### Calculated maximum atomic spin moment, density of states near the Fermi level and work function for films that contain cobalt

The table below lists the maximum atomic spin moment, density of states near the Fermi level and work function of 6 films that contain cobalt, all calculated with PBE in SIESTA. The crystal structures were relaxed beforehand with PBEsol.

| crystal | crystal structure | film | max. spin moment of an atom (μB) | DOS within 0.2 eV of the Fermi level (states/eV per atom) | work function (eV) |
|---|---|---|---|---|---|
| AlCo3B2(010) | – | 11 Å, Al at the surface | 0.57 | 0.7 | 2.882 |
| Co2Pd4Si3(010) | Amm2 | 5.2 Å | 0.92 | 0.7 | 4.582 |
| AlCoCu(110) | half-Heusler | 7.7 Å | 1.70 | 0.8 | 4.199 |
| Fe2CoNi2(110) | I4/mmm | 7.0 Å | 2.99 | 1.1 | 4.337 |
| Fe2CoO3(001) | I4/mmm | 6.3 Å | 3.70 | 0.8 | 3.393 |
| CoPd(11-20) | WC type | 6.6 Å | 2.03 | 1.3 | 4.307 |

If we compare the density of states near the Fermi level with the maximum atomic spin moment, we find that the two rise together for the most part. The tendency does not always hold. For CoPd(11-20) the density of states near the Fermi level is 1.3 states/eV per atom, for Fe2CoO3(001) it is 0.8 states/eV per atom. The maximum atomic spin moment of CoPd(11-20) is 2.03 μB, which is smaller than the 3.70 μB of Fe2CoO3(001). The largest maximum atomic spin moment in the table belongs to Fe2CoO3(001), at 3.70 μB, and the smallest to AlCo3B2(010), at 0.57 μB.